Below are the densities of states near the Fermi level of 11 crystals that contain silicon. They were calculated with LDA. The program was FLEUR. The crystal structures had been relaxed beforehand with a different method, PBE. The formula of each crystal gives its mean atomic mass. No calculation is involved in that value.

| crystal | structure | mean atomic mass (u) | DOS within 0.2 eV of the Fermi level (states/eV per atom) |
|---|---|---|---|
| ZrWSi | P3m1 | 101.0 | 0.56 |
| NiPtSiGe | P2_1 | 88.6 | 0.40 |
| TaSi2 | Fddd | 79.0 | 0.29 |
| IrRu3Si4 | Pm | 76.0 | 0.51 |
| NiIr2Si6 | P-3m1 | 68.0 | 0.26 |
| SiGe2 | fluorite | 57.8 | 0.53 |
| SrZrCu4Si4 | P4mm | 54.5 | 0.29 |
| RuSi2 | fluorite | 52.4 | 0.78 |
| NbVMoSi6 | P2 | 45.4 | 0.41 |
| ZrTi2NiSi4 | Pm | 44.7 | 0.58 |
| Co2NiSi6 | Immm | 38.3 | 0.22 |

Sorting these crystals by density of states near the Fermi level gives no clear pattern in the mean atomic mass. RuSi2 has the highest density of states near the Fermi level in the table, at 0.78 states/eV per atom. Co2NiSi6 has the lowest, at 0.22 states/eV per atom.